## Table of minimum direct gaps for crystals that contain oxygen

Below are the minimum direct gaps of 15 crystals that contain oxygen. These were computed, not measured. We used PBEsol+D3(BJ) as run in Quantum ESPRESSO 7.5. The crystal structures had been relaxed with PBE before these calculations. The mean atomic mass was not a result of the calculations. It followed from the formula.

```
crystal	structure	minimum direct gap (eV)	mean atomic mass (u)
Ba4Cu2S3O3	Cm	0.349	68
MgZn3Cd2O6	Cm	0.495	45
Ba4Cu2Se3O3	Cm	0.507	80
GaInCdO4	R3m	0.538	52
MgZn2CdO4	Amm2	0.649	41
MgZn3O4	R3m	0.961	36
InGaZnO4	R3m	1.044	45
AlIn3O6	R3	1.592	47
KCdCO3F	P-6m2	1.624	33
Zn2GeSnO6	R3	1.655	42
KSbN2O8	R-3	2.309	26
Si3GeO8	Cmmm	3.542	24
SiO2	rutile	5.020	20
SiO2	P4_12_12	5.412	20
SiO2	P3_121	5.788	20
```

Of all the crystals, SiO2 (P3_121) reached the largest minimum direct gap: 5.788 eV. Ba4Cu2S3O3 had the smallest minimum direct gap: 0.349 eV. We saw a tendency in the table. Where the minimum direct gap was larger, the mean atomic mass was mostly lower.

AlIn3O6 went against this. Its minimum direct gap was larger than that of MgZn2CdO4 (1.592 eV against 0.649 eV). Yet its mean atomic mass was higher: 47 u against 41 u. The mean minimum direct gap was 4.941 eV for the 4 crystals that contain silicon. It was 1.066 eV for all other crystals.